Calculated elastic constant C13, bulk modulus, maximum zone-centre phonon frequency without LO shift and Young's modulus for crystals of space group P3m1 that contain sulfur

What you see in the table are the elastic constant C13, bulk modulus, maximum zone-centre phonon frequency without LO shift and Young's modulus of 20 crystals of space group P3m1 that contain sulfur, calculated with SevenNet-0 using SevenNet.

| crystal | C13 (GPa) | bulk modulus (GPa) | max. phonon at Γ, no LO shift (cm⁻¹) | Young's modulus (GPa) |
|---|---|---|---|---|
| CdSiCS | 78 | 123.21 | 673.2 | 133.23 |
| HfTiSO | 70 | 99.79 | 386.9 | 121.90 |
| Be3HgS4 | 47 | 67.89 | 636.1 | 83.13 |
| Zn2SeS | 40 | 62.83 | 261.0 | 67.38 |
| MgZn5Cd2S8 | 40 | 61.58 | 333.3 | 62.45 |
| Zn6Hg2SeS7 | 39 | 60.96 | 301.9 | 61.96 |
| Zn5HgSe2S4 | 39 | 59.92 | 289.0 | 60.35 |
| ZrHfSnS6 | 80 | 88.80 | 278.8 | 60.24 |
| GaCuS2 | 40 | 65.19 | 372.4 | 59.02 |
| NaCoCuS2 | 22 | 42.80 | 240.4 | 54.16 |
| Zn3HgSe2S2 | 36 | 55.51 | 292.1 | 53.58 |
| Zn7HgTe2S6 | 39 | 58.39 | 295.5 | 52.29 |
| Mg3Se2S | 30 | 48.05 | 330.3 | 46.33 |
| Mg6TeSeS4 | 31 | 45.62 | 358.2 | 43.31 |
| Mg5HgSe2S4 | 34 | 47.66 | 337.4 | 42.06 |
| Mn3TeS2 | 42 | 55.39 | 289.6 | 41.86 |
| Mg3HgSe2S2 | 31 | 47.12 | 330.3 | 41.42 |
| Cd5HgSe2S4 | 34 | 47.72 | 268.0 | 37.73 |
| Hg6SeS5 | 34 | 46.29 | 258.4 | 32.31 |
| Hg3TeS2 | 32 | 39.83 | 251.0 | 24.68 |

In general, a higher Young's modulus comes with a higher bulk modulus in this table, with some exceptions. Not every pair fits. For NaCoCuS2 the Young's modulus is 54.16 GPa and for Mn3TeS2 it is 41.86 GPa, so NaCoCuS2 is ahead there. Its bulk modulus, however, is lower: 42.80 GPa for NaCoCuS2, 55.39 GPa for Mn3TeS2. Comparing Mg6TeSeS4 with Cd5HgSe2S4 likewise goes against the trend. With 43.31 GPa, Mg6TeSeS4 has a higher Young's modulus than Cd5HgSe2S4 at 37.73 GPa, but Mg6TeSeS4 ends up with a bulk modulus of 45.62 GPa, which is lower than the 47.72 GPa we get for Cd5HgSe2S4.